# Work function, band gap and surface energy of films that contain phosphorus

Logged here are 15 films that contain phosphorus with their work function, band gap and surface energy, computed at the PBEsol level using VASP 6.6.1.

```
crystal           crystal structure    film  work function (eV)  band gap (eV)  surface energy (J/m²)
Ga3In2As3P2(010)               Imm2   6.1 Å               4.897            0.0                    0.7
ErP(001)                  rock salt   5.6 Å               4.511            0.0                    0.7
KNi2Sb2P2(100)                 Immm   6.3 Å               3.927            0.0                    0.8
MoP4(001)                      C2/c  10.8 Å               4.893            0.0                    1.2
WSbP(010)                    Cmc2_1  12.1 Å               4.694            0.0                    1.2
CaMn2P2(11-20)                P-3m1   5.6 Å               3.534            0.0                    1.4
Rh2P(111)              antifluorite   9.5 Å               4.618            0.0                    1.8
ZrNiP2(100)                  P4/nmm   7.2 Å               4.543            0.0                    1.8
TaNbP4(010)                      Cm   8.1 Å               4.498            0.0                    2.1
GaRu2P(100)                    P2_1   9.4 Å               4.678            0.0                    2.3
Mn2CoNiP2(100)               Pmn2_1   5.1 Å               4.663            0.0                    2.3
WP(11-20)                   WC type   4.8 Å               4.535            0.0                    2.4
Ta2BP(11-20)                   R-3m   6.7 Å               4.556            0.0                    2.7
CoWP(001)                      Pnma  13.4 Å               4.411            0.0                    2.8
TaNbP2(100)                    Imm2   9.9 Å               4.712            0.0                    3.0
```

In this table there is no clear relation between work function and surface energy. The 3 crystals that contain tantalum have a mean surface energy of 2.6 J/m², against 1.6 J/m² for the others. Nearly matching work function values, 4.694 eV for WSbP(010) and 4.663 eV for Mn2CoNiP2(100), sit alongside a clear difference in surface energy, 1.2 J/m² against 2.3 J/m².